## Volume per atom and density for a set of crystals of space group P3m1

For 19 crystals of space group P3m1, the volume per atom and density were calculated with PBEsol using VASP, and the results are collected in the following table. The mean atomic mass follows from the chemical formula alone and is not a result of the calculations.

```
crystal      mean atomic mass (u)  volume per atom (Å³)  density (g/cm³)
In4Ni5Cu3                    78.6                13.713              9.5
ScAl7N8                      21.6                10.901              3.3
Ti2Nb3CrN6                   42.5                 9.755              7.2
SiGe4C3                      44.3                14.773              5.0
AlNi                         42.8                12.467              5.7
LiGa2AgO4                    39.8                11.999              5.5
Be2BiI                       88.5                25.485              5.8
InNiAuPd                    119.2                15.850             12.5
TlAu3IN                     156.0                26.368              9.8
AlIn3P2N2                    57.7                18.723              5.1
GaInBAs3                     70.0                21.334              5.4
SiSn3C2                      68.0                18.329              6.2
AlGa7Sb4As4                  81.4                25.686              5.3
BaSrHgBi2                   168.7                36.359              7.7
SrMgCuBi2                   118.7                28.554              6.9
Ir3Ru4Re                    145.9                13.759             17.6
Sc3Ta2                       99.4                20.386              8.1
Pd4Te5Se3                   108.4                22.084              8.1
Mg3SbP                       45.1                22.472              3.3
```

- Taken on their own, the 4 crystals that contain aluminium give a mean density of 4.8 g/cm³, against 7.9 g/cm³ for the rest.
- In most cases, a crystal with a higher density also has a higher mean atomic mass.
- Compared with AlGa7Sb4As4, Ti2Nb3CrN6 has the higher density (7.2 g/cm³ against 5.3 g/cm³). Even so, its mean atomic mass is lower: 42.5 u against 81.4 u.
- In the comparison of AlGa7Sb4As4 and Ti2Nb3CrN6, the heavier atoms belong to AlGa7Sb4As4, yet the lower density does too. Its atoms take up more room (25.686 Å³ against 9.755 Å³), and that accounts for the difference.